### Maximum shift of a host atom and defect formation energy of point defects in crystals that contain scandium

This table gathers calculated values of maximum shift of a host atom and defect formation energy for 8 point defects in crystals that contain scandium. The calculations used rev-vdW-DF2 and were run in VASP.

| crystal | crystal structure | defect | max. shift of a host atom (Å) | defect formation energy (eV) |
|---|---|---|---|---|
| ScB7N8 | Cm | N vacancy (site 4 of 8), cell of 47 atoms | 0.92 | 5.99 |
| ScGeSbSe4 | R3m | Se vacancy (next to 3 Sc), cell of 27 atoms | 0.28 | 3.81 |
| ScAlCl6 | R3 | Al-on-Sc antisite, cell of 32 atoms | 0.16 | 2.35 |
| ScGe2SbTe5 | P3m1 | H interstitial, cell of 37 atoms | 0.12 | 1.17 |
| Sc2Ge2Te5 | P-3m1 | Ge interstitial, cell of 37 atoms | 0.24 | 1.09 |
| Sc2SnTe4 | R-3m | Sn vacancy, cell of 27 atoms | 0.11 | 0.57 |
| Sc2GaAuTe5 | P3m1 | Au interstitial, cell of 37 atoms | 2.13 | 0.00 |
| Sc2MnGeTe5 | P3m1 | Mn vacancy, cell of 35 atoms | 0.25 | -0.25 |

The maximum shift of a host atom is largest for the Au interstitial in Sc2GaAuTe5 (2.13 Å) and smallest for the Sn vacancy in Sc2SnTe4 (0.11 Å). In this table, the maximum shift of a host atom and the defect formation energy show no clear relation. The 4 crystals that contain germanium have a mean maximum shift of a host atom of 0.22 Å, compared with 0.83 Å for the rest. The defects carry no charge, and their energies are taken relative to the pure elements as the source and sink of atoms.